For 10 crystals with the rock-salt structure, the band gap and effective hole mass were computed at the WC level with FLEUR. The results are collected in the table. The geometries used here had been relaxed with PBEsol.

```
crystal	band gap (eV)	hole mass (mₑ)
PbTe	0.64	0.100
BaTe	1.46	0.370
SrSe	2.04	0.403
TlCl	2.10	0.408
CaS	2.17	0.473
BaS	2.04	0.550
NaI	3.62	0.739
SrO	3.21	0.825
MgO	4.63	0.848
NaBr	4.08	0.963
```

The band gap ranges from 0.64 eV for PbTe to 4.63 eV for MgO. Crystals with a larger band gap tend to have a larger effective hole mass as well. An exception is formed by TlCl and BaS: the band gap of TlCl (2.10 eV) is larger than that of BaS (2.04 eV), yet its effective hole mass (0.408 mₑ) is smaller than that of BaS (0.550 mₑ).

With WC, band gaps are usually obtained smaller than those measured.